Calculated values of the maximum atomic spin moment and gap between filled and empty levels for 9 point defects in crystals that contain carbon are summarized below. The calculations used HSEsol as implemented in VASP. The calculations start from structures that had been relaxed with r2SCAN.

| crystal | crystal structure | defect | max. spin moment of an atom (μB) | gap between filled and empty levels (eV) |
|---|---|---|---|---|
| RbCOF3 | P2_1/c | N-doped, cell of 24 atoms | 0.585 | 2.84 |
| GeC | P3m1 | 20% Sb | 0.409 | 1.20 |
| ZnCO3 | R-3c | Zn vacancy, cell of 39 atoms | 0.134 | 0.00 |
| B4C | R-3m | B vacancy (next to 5 B and 1 C), cell of 59 atoms | 0.151 | 0.81 |
| NiCO3 | R-3c | Cr-doped, cell of 40 atoms | 3.628 | 1.60 |
| TiC | zinc blende | Cu interstitial, cell of 55 atoms | 0.040 | 0.00 |
| SiCO4 | I4_1md | As-doped, cell of 24 atoms | 0.284 | 0.39 |
| SrC2 | I4/mmm | C vacancy, cell of 47 atoms | 0.907 | 0.39 |
| Na2MgC2O6 | R-3 | Mg vacancy, cell of 43 atoms | 0.144 | 0.07 |

In general, the maximum atomic spin moment is larger where the gap between filled and empty levels is larger, with some exceptions. An example that departs from the trend is GeC with 20% Sb. Its gap between filled and empty levels of 1.20 eV lies above the 0.39 eV of the C vacancy in SrC2, yet its maximum atomic spin moment is smaller: 0.409 μB against 0.907 μB.